On the ionisation energy and band gap of films that contain aluminium

Listed below are the ionisation energy and band gap of 14 films that contain aluminium, each of them calculated at the PBE level with GPAW 26.7.0.

| crystal | crystal structure | film | ionisation energy (eV) | band gap (eV) |
|---|---|---|---|---|
| Al2O3(0001) | R-3c | 6.6 Å | 6.8 | 4.89 |
| AlGa3SbAs3(11-20) | P3m1 | 4.1 Å | 5.4 | 1.72 |
| AlAs(10-10) | wurtzite | 7.0 Å | 5.4 | 1.62 |
| AlGaS3(100) | C2/m | 15.1 Å | 6.2 | 1.59 |
| Al2PN(11-20) | P3m1 | 5.2 Å | 5.4 | 1.41 |
| Al2GaP3(11-20) | P3m1 | 7.7 Å | 5.7 | 1.40 |
| Al2In2SbP3(11-20) | – | 8 Å, Sb at the surface | 5.1 | 1.35 |
| AlInO3(001) | C2/m | 5.9 Å | 6.4 | 1.06 |
| Al3As2P(010) | Imm2 | 18.0 Å | 5.3 | 1.02 |
| AlGa4As5(100) | I-4 | 13.6 Å | 4.5 | 0.87 |
| AlIn2AsP2(11-20) | P3m1 | 6.2 Å | 5.3 | 0.71 |
| Al2Ga3AsP4(100) | Imm2 | 5.9 Å | 5.4 | 0.51 |
| CaAl2Ge2(11-20) | P-3m1 | 8.4 Å | 3.9 | 0.35 |
| VAlC2(11-20) | P3m1 | 6.8 Å | 4.3 | 0.35 |

- Within this set, Al2O3(0001) has the highest ionisation energy, at 6.8 eV, whereas CaAl2Ge2(11-20) has the lowest ionisation energy, at 3.9 eV.
- On the whole, crystals with a higher ionisation energy also tend to have a larger band gap, although the tendency is not without exceptions.
- An exception can be seen in AlInO3(001) compared with AlGa3SbAs3(11-20), since AlInO3(001) has a higher ionisation energy (6.4 eV as opposed to 5.4 eV) but a smaller band gap (1.06 eV as opposed to 1.72 eV).
- The comparison of Al2Ga3AsP4(100) with Al2In2SbP3(11-20) gives a further exception. Here the higher ionisation energy belongs to Al2Ga3AsP4(100) (5.4 eV, against 5.1 eV for Al2In2SbP3(11-20)), while the band gap of Al2Ga3AsP4(100), at 0.51 eV, is smaller than the 1.35 eV found for Al2In2SbP3(11-20).